# Table of minimum direct gaps for crystals of two elements

This entry covers 8 crystals of two elements. Their minimum direct gaps come from PBEsol calculations run in SIESTA 5.4.2. Before these calculations, all structures had been relaxed with HSE06. Unlike the other columns, the mean atomic mass is not computed but simply read off from the formula.

```
crystal,minimum direct gap (eV),mean atomic mass (u)
Al4C3 (R-3m),1.9,21
CaF2 (fluorite),7.3,26
Ge3N4 (P6_3/m),2.3,39
WO3 (Pbcn),1.4,58
Ta2O5 (C2/m),3.3,63
HfO2 (P4_2/nmc),4.7,70
HfO2 (Pca2_1),4.5,70
ZnTe (P6_422),0.5,96
```

Of all the crystals listed, CaF2 comes out with the largest minimum direct gap (7.3 eV), while ZnTe has the smallest (0.5 eV). Sorting the crystals by mean atomic mass does not bring any clear order into the minimum direct gap.